### Point defects in crystals that contain oxygen: gap between filled and empty levels and distance to the site's neighbours

This section collects gap between filled and empty levels and distance to the site's neighbours for 6 point defects in crystals that contain oxygen. The values are results of CAM-B3LYP calculations carried out with the unnamed plane-wave code.

```
crystal,crystal structure,defect,gap between filled and empty levels (eV),mean distance to neighbours (Å)
GeO2,P4_12_12,"Cu-doped, cell of 24 atoms",5.4,1.794
Ta2O5,Cmmm,"Pd-doped, cell of 28 atoms",3.0,1.943
Nb2O5,C2/c,"Au-doped, cell of 42 atoms",6.0,1.974
HfO2,P4_2/nmc,6.25% W,6.4,2.025
Bi2SeO2,I4/mmm,10% In,3.9,2.305
KNbO3,P4mm,"S-doped, cell of 40 atoms",4.9,2.337
```

At the upper end of the gap between filled and empty levels column stands HfO2 with 6.25% W with 6.4 eV. At the lower end stands Pd-doped Ta2O5 with 3.0 eV. For these crystals, knowing the distance to the site's neighbours says little about the gap between filled and empty levels.